### Density of states near the Fermi level and maximum shift of a host atom of point defects in crystals that contain aluminium

For this report, 18 point defects in crystals that contain aluminium were studied. Their density of states near the Fermi level and maximum shift of a host atom, as calculated with r2SCAN in VASP 6.6.1, are shown in the table.

```
crystal     crystal structure                                               defect  DOS within 0.4 eV of the Fermi level (states/eV per atom)  max. shift of a host atom (Å)
Al5CuWMo               P4/mmm                   W-on-Mo antisite, cell of 32 atoms                                                      0.127                            0.0
AlIr3              Cu3Au type                  Ir-on-Al antisite, cell of 32 atoms                                                      0.796                            0.0
Ti2AlC               P6_3/mmc                         Al vacancy, cell of 31 atoms                                                      0.461                            0.0
Al5Cu                   P-3m1    Cu-on-Al antisite (site 3 of 3), cell of 24 atoms                                                      0.375                            0.0
HfAl3                  I4/mmm           Al vacancy (site 2 of 3), cell of 31 atoms                                                      0.284                            0.1
Be2AlGaIr4               R-3m                  Be-on-Ga antisite, cell of 32 atoms                                                      0.344                            0.1
TaNb2Al9                 Immm           Al vacancy (site 4 of 4), cell of 35 atoms                                                      0.301                            0.1
HfNb3Al2C2               P3m1                  Nb-on-Hf antisite, cell of 32 atoms                                                      0.340                            0.1
TiNbAlC                 P-3m1                         Nb vacancy, cell of 31 atoms                                                      0.391                            0.1
Al6CuPt                P4/mmm    Cu-on-Al antisite (site 1 of 3), cell of 32 atoms                                                      0.353                            0.1
Ti4AlAsC2               P-6m2                         Al vacancy, cell of 31 atoms                                                      0.553                            0.1
NbAlWC                  P-6m2                          W vacancy, cell of 31 atoms                                                      0.349                            0.1
Al2Rh                  P4/mmm                         Al vacancy, cell of 23 atoms                                                      0.321                            0.1
Al3Ru2                 I4/mmm                  Al-on-Ru antisite, cell of 25 atoms                                                      0.289                            0.1
Al8CuPtW2              P4/mmm  W vacancy (next to 8 Al and 2 Pt), cell of 23 atoms                                                      0.329                            0.1
Mn2AlGaSn2               P4mm                  Sn-on-Ga antisite, cell of 24 atoms                                                      0.452                            0.2
CaAl2             cubic Laves                         Ca vacancy, cell of 23 atoms                                                      0.505                            0.2
TiAl4Cu                  Cmmm           Al vacancy (site 3 of 5), cell of 23 atoms                                                      0.381                            0.2
```

The Ir-on-Al antisite in AlIr3 has the highest density of states near the Fermi level in the table (0.796 states/eV per atom), while the lowest density of states near the Fermi level belongs to the W-on-Mo antisite in Al5CuWMo (0.127 states/eV per atom). For this set of crystals, the maximum shift of a host atom does not follow the density of states near the Fermi level in any obvious way.

The mean density of states near the Fermi level is 0.268 states/eV per atom for the 3 crystals that contain tungsten and 0.410 states/eV per atom for the others. Although the density of states near the Fermi level of the Al vacancy in Ti2AlC (0.461 states/eV per atom) is almost equal to that of the Sn-on-Ga antisite in Mn2AlGaSn2 (0.452 states/eV per atom), the maximum shift of a host atom differs clearly: 0.0 Å against 0.2 Å.